This screening covered 12 crystals of space group F-43m. Their Young's modulus and product of resistivity and mean free path were computed with PBEsol in VASP and are collected in the table.

| crystal | Young's modulus (GPa) | resistivity × mean free path (×10⁻¹⁶ Ω m²) |
|---|---|---|
| ZrNi4Cu | 240.97 | 12.0 |
| TiCu4Ag | 183.17 | 10.2 |
| TiAlRuW | 175.01 | 7.0 |
| AlCu2Ru | 162.31 | 13.2 |
| TiCu4Ru | 142.65 | 15.3 |
| InCu4Ag | 115.81 | 9.1 |
| Li2GaRh | 102.67 | 9.5 |
| Li2AlPd | 87.96 | 8.2 |
| LuInCuAu | 83.74 | 12.9 |
| Mg2AlPd | 76.58 | 11.8 |
| Li2InPd | 60.68 | 8.9 |
| Li2InAg | 56.63 | 9.6 |

Of all the crystals in the table, ZrNi4Cu has the highest Young's modulus (240.97 GPa) and Li2InAg has the lowest Young's modulus (56.63 GPa). Across the table, the product of resistivity and mean free path does not follow the Young's modulus in any obvious way. Among the crystals that contain lithium, 4 in number, the mean Young's modulus is 76.98 GPa, against 147.53 GPa among the others.